Computed volumes per atom for crystals that contain titanium

Computed with rev-vdW-DF2 (VASP 6.6.1): volumes per atom for 14 crystals that contain titanium. The mean atomic mass is not a computed result, it follows from the formula.

| crystal | structure | mean atomic mass (u) | volume per atom (Å³) |
|---|---|---|---|
| TiPbTe3 | R3m | 128 | 30.157 |
| Ti2NbVSi8 | C222 | 39 | 13.886 |
| TiCdNiTe4 | R3m | 104 | 24.698 |
| TiSb2 | I4/mcm | 97 | 21.590 |
| Ti2Mo2Te7Se | P3m1 | 105 | 25.458 |
| TiSn3Se5S3 | P3m1 | 75 | 24.059 |
| TiTeSe | P2_1/m | 85 | 24.262 |
| TiMnPbO4 | I4mm | 53 | 12.666 |
| TiWS4 | Cm | 60 | 18.222 |
| TiWMo2Te8 | P3m1 | 120 | 25.754 |
| TiIrBr6 | C2/c | 90 | 26.718 |
| Ti2TaVSi8 | C222 | 46 | 13.866 |
| TiWTe4 | P-6m2 | 124 | 26.181 |
| Ti4Se7S | P3m1 | 65 | 21.124 |

At 30.157 Å³, the volume per atom of TiPbTe3 is the largest here. The volume per atom of TiMnPbO4, 12.666 Å³, is the smallest. The volume per atom and the mean atomic mass tend to move together: larger volume per atom, higher mean atomic mass. Compare TiIrBr6 and Ti2Mo2Te7Se: the volume per atom of TiIrBr6 is larger (26.718 Å³ against 25.458 Å³), while its mean atomic mass is lower (90 u against 105 u).